Density and mean nearest-neighbour distance computed for crystals that contain germanium

Calculations with r2SCAN in the unnamed plane-wave code give the density and mean nearest-neighbour distance of the 11 crystals that contain germanium shown in the table. The mean atomic mass is not a result of the calculations. It follows directly from the chemical formula.

```
crystal             mean atomic mass (u)  density (g/cm³)  mean nearest-neighbour distance (Å)
Ge2SiN4 (I-42d)                       33             5.10                                 1.77
GeSn3O8 (Immm)                        46             6.77                                 1.96
GeSn3O8 (P2/m)                        46             6.77                                 1.98
Si5GeSnC (Cm)                         43             3.74                                 2.17
MgGeP2 (I-42d)                        40             2.99                                 2.38
Ni3IrSi2Ge2 (I4mm)                    71             9.25                                 2.40
LiNi2Ge (Heusler)                     49             7.38                                 2.43
Ge4Sn (Imm2)                          82             5.41                                 2.49
NbGaGe2 (P6_3mc)                      77             6.65                                 2.57
NbNiSi2Ge2 (C2)                       59             6.66                                 2.61
ScGeSbSe4 (I-4m2)                     79             5.29                                 2.75
```

As a rule, though not without exception, a crystal with a larger mean nearest-neighbour distance also has a higher mean atomic mass. An exception: MgGeP2 has a larger mean nearest-neighbour distance than GeSn3O8 (Immm) (2.38 Å and 1.96 Å), but the mean atomic mass of MgGeP2, 40 u, is lower than that of GeSn3O8 (Immm), 46 u. A further exception is NbNiSi2Ge2. Its mean nearest-neighbour distance is larger than that of Ge4Sn (2.61 Å against 2.49 Å), yet its mean atomic mass is lower (59 u against 82 u). With mean nearest-neighbour distance values of 2.40 Å and 2.43 Å, Ni3IrSi2Ge2 and LiNi2Ge are almost equal in this respect. Their mean atomic masses, 71 u and 49 u, differ clearly.